**Mean nearest-neighbour distance, density of states near the Fermi level and surface energy of films with (100) faces**

Below are 13 films with (100) faces with their mean nearest-neighbour distance, density of states near the Fermi level and surface energy. The values come from calculations with LDA, run in CP2K.

| crystal | crystal structure | film | mean nearest-neighbour distance (Å) | DOS within 0.2 eV of the Fermi level (states/eV per atom) | surface energy (J/m²) |
|---|---|---|---|---|---|
| TlNi2S2(100) | I4/mmm | 3.7 Å | 2.26 | 0.64 | 0.61 |
| ScBSe3(100) | I-4m2 | 5.4 Å | 2.21 | 0.54 | 0.95 |
| CuAg2Sn(100) | Pmn2_1 | 4.6 Å | 2.71 | 0.50 | 0.96 |
| Al6Ga(100) | C2/m | 9.4 Å | 2.74 | 0.39 | 1.03 |
| VO2(100) | P4_2/mnm | 4.5 Å | 1.77 | 0.94 | 1.27 |
| Si2Ge2SnC(100) | Imm2 | 5.6 Å | 2.07 | 0.30 | 1.36 |
| Ti2SiGe3(100) | C2 | 4.3 Å | 2.52 | 0.72 | 1.55 |
| ZrGe(100) | NiAs type | 7.5 Å | 2.65 | 0.44 | 1.70 |
| CaCo2P2(100) | I4/mmm | 5.7 Å | 2.26 | 0.51 | 1.74 |
| CoNiSi4(100) | P4/nmm | 7.5 Å | 2.27 | 0.41 | 1.88 |
| TiSi2(100) | Cmcm | 5.3 Å | 2.47 | 0.85 | 2.47 |
| TiSi(100) | Pnma | 9.7 Å | 2.42 | 0.55 | 2.77 |
| TiCoSi(100) | Pnma | 12.1 Å | 2.31 | 0.89 | 3.13 |

The surface energy and the density of states near the Fermi level show no clear relation in this table.